I calculated the band gap, electron affinity and ionisation energy of 9 films with (010) faces with optB86b-vdW in VASP. The results are in the table. The structures used here were relaxed beforehand with PBEsol.

```json
[
  {"crystal": "CsHClF(010)", "crystal structure": "Ima2", "film": "10.3 Å", "band gap (eV)": 4.83, "electron affinity (eV)": 1.898, "ionisation energy (eV)": 6.724},
  {"crystal": "CsPbBr3(010)", "crystal structure": "Pnma", "film": "9.1 Å", "band gap (eV)": 3.18, "electron affinity (eV)": 2.830, "ionisation energy (eV)": 6.009},
  {"crystal": "BaCSNCl(010)", "crystal structure": "P2_1/m", "film": "11.4 Å", "band gap (eV)": 3.86, "electron affinity (eV)": 1.845, "ionisation energy (eV)": 5.702},
  {"crystal": "MgZnO2(010)", "crystal structure": "Pmc2_1", "film": "5.6 Å", "band gap (eV)": 2.04, "electron affinity (eV)": 3.528, "ionisation energy (eV)": 5.572},
  {"crystal": "Ga2Se3(010)", "crystal structure": "Cc", "film": "17.5 Å", "band gap (eV)": 1.24, "electron affinity (eV)": 4.231, "ionisation energy (eV)": 5.474},
  {"crystal": "Mg2SeS(010)", "crystal structure": "Pmmn", "film": "21.3 Å", "band gap (eV)": 1.97, "electron affinity (eV)": 3.137, "ionisation energy (eV)": 5.106},
  {"crystal": "Mg2SnS3(010)", "crystal structure": "Immm", "film": "5.5 Å", "band gap (eV)": 2.09, "electron affinity (eV)": 2.898, "ionisation energy (eV)": 4.986},
  {"crystal": "Ge2TeS(010)", "crystal structure": "Cm", "film": "11.9 Å", "band gap (eV)": 0.71, "electron affinity (eV)": 4.213, "ionisation energy (eV)": 4.927},
  {"crystal": "GeSnTe2(010)", "crystal structure": "Cm", "film": "8.6 Å", "band gap (eV)": 0.45, "electron affinity (eV)": 4.151, "ionisation energy (eV)": 4.596}
]
```

Ga2Se3(010) has the largest electron affinity in the table (4.231 eV). The smallest electron affinity belongs to BaCSNCl(010) (1.845 eV). On the whole, the electron affinity is smaller where the band gap is larger. Not every pair follows the tendency. Ga2Se3(010) has a larger band gap than GeSnTe2(010) (1.24 eV against 0.45 eV), yet its electron affinity of 4.231 eV is larger than the 4.151 eV of GeSnTe2(010).